**Density of states near the Fermi level and substitution energy for a set of point defects in crystals that contain molybdenum**

We calculate the density of states near the Fermi level and substitution energy of 17 point defects in crystals that contain molybdenum. We use rev-vdW-DF2 and run the calculations in VASP. The table below shows the results.

```json
[
  {"crystal": "NbWMo2S8", "crystal structure": "Pmm2", "defect": "Br-doped, cell of 24 atoms", "DOS within 0.4 eV of the Fermi level (states/eV per atom)": 0.199, "substitution energy (eV)": -0.11},
  {"crystal": "MoPI", "crystal structure": "P6_3mc", "defect": "Te-doped, cell of 24 atoms", "DOS within 0.4 eV of the Fermi level (states/eV per atom)": 0.283, "substitution energy (eV)": -0.27},
  {"crystal": "TaMoSe2S2", "crystal structure": "P-6m2", "defect": "Cl-doped, cell of 24 atoms", "DOS within 0.4 eV of the Fermi level (states/eV per atom)": 0.343, "substitution energy (eV)": -0.59},
  {"crystal": "MoTeSe", "crystal structure": "Pm", "defect": "Cl-doped, cell of 24 atoms", "DOS within 0.4 eV of the Fermi level (states/eV per atom)": 0.345, "substitution energy (eV)": -0.59},
  {"crystal": "ReW2MoSe8", "crystal structure": "Pmm2", "defect": "As-doped, cell of 24 atoms", "DOS within 0.4 eV of the Fermi level (states/eV per atom)": 0.348, "substitution energy (eV)": 1.10},
  {"crystal": "WMo3Te8", "crystal structure": "Pm", "defect": "Sb-doped, cell of 24 atoms", "DOS within 0.4 eV of the Fermi level (states/eV per atom)": 0.356, "substitution energy (eV)": 0.70},
  {"crystal": "TaWMo2Se8", "crystal structure": "P-6m2", "defect": "Hf-doped, cell of 36 atoms", "DOS within 0.4 eV of the Fermi level (states/eV per atom)": 0.369, "substitution energy (eV)": -0.70},
  {"crystal": "TiMo3Te5Se3", "crystal structure": "P3m1", "defect": "As-doped, cell of 36 atoms", "DOS within 0.4 eV of the Fermi level (states/eV per atom)": 0.379, "substitution energy (eV)": 1.15},
  {"crystal": "TaMoTeSe3", "crystal structure": "P3m1", "defect": "Sb-doped, cell of 24 atoms", "DOS within 0.4 eV of the Fermi level (states/eV per atom)": 0.401, "substitution energy (eV)": 0.54},
  {"crystal": "NbMoTe2Se2", "crystal structure": "P-6m2", "defect": "Sb-doped, cell of 24 atoms", "DOS within 0.4 eV of the Fermi level (states/eV per atom)": 0.425, "substitution energy (eV)": 3.27},
  {"crystal": "TiMoS4", "crystal structure": "P-6m2", "defect": "Bi-doped, cell of 24 atoms", "DOS within 0.4 eV of the Fermi level (states/eV per atom)": 0.463, "substitution energy (eV)": 5.23},
  {"crystal": "TiMoTe4", "crystal structure": "P-6m2", "defect": "I-doped, cell of 24 atoms", "DOS within 0.4 eV of the Fermi level (states/eV per atom)": 0.469, "substitution energy (eV)": 0.14},
  {"crystal": "PtMoTeSe3", "crystal structure": "P3m1", "defect": "I-doped, cell of 24 atoms", "DOS within 0.4 eV of the Fermi level (states/eV per atom)": 0.514, "substitution energy (eV)": 0.35},
  {"crystal": "NbMoSe3S", "crystal structure": "P3m1", "defect": "In-doped, cell of 36 atoms", "DOS within 0.4 eV of the Fermi level (states/eV per atom)": 0.562, "substitution energy (eV)": 3.76},
  {"crystal": "VMoTe3Se", "crystal structure": "P3m1", "defect": "Sb-doped, cell of 24 atoms", "DOS within 0.4 eV of the Fermi level (states/eV per atom)": 0.581, "substitution energy (eV)": 1.09},
  {"crystal": "NbMoSe2S2", "crystal structure": "P-6m2", "defect": "Sb-doped, cell of 24 atoms", "DOS within 0.4 eV of the Fermi level (states/eV per atom)": 0.615, "substitution energy (eV)": 4.34},
  {"crystal": "TaMoTe2Se2", "crystal structure": "P3m1", "defect": "Bi-doped, cell of 24 atoms", "DOS within 0.4 eV of the Fermi level (states/eV per atom)": 0.634, "substitution energy (eV)": 3.28}
]
```

Crystals with a higher substitution energy mostly have a higher density of states near the Fermi level as well. An exception is As-doped ReW2MoSe8 against I-doped TiMoTe4. Its substitution energy is higher (1.10 eV against 0.14 eV), yet its density of states near the Fermi level is lower (0.348 states/eV per atom against 0.469 states/eV per atom). We see the same break with As-doped TiMo3Te5Se3 and I-doped PtMoTeSe3. For As-doped TiMo3Te5Se3, the substitution energy is 1.15 eV and the density of states near the Fermi level is 0.379 states/eV per atom. For I-doped PtMoTeSe3, the substitution energy is 0.35 eV and the density of states near the Fermi level is 0.514 states/eV per atom. So As-doped TiMo3Te5Se3 has the higher substitution energy, yet its density of states near the Fermi level is lower. The substitution energy of Sb-doped NbMoTe2Se2 is 3.27 eV. The substitution energy of Bi-doped TaMoTe2Se2 is 3.28 eV, nearly the same. Yet the density of states near the Fermi level is 0.425 states/eV per atom for Sb-doped NbMoTe2Se2 and 0.634 states/eV per atom for Bi-doped TaMoTe2Se2. The defects are neutral. Their energies are for atoms exchanged with the pure elements.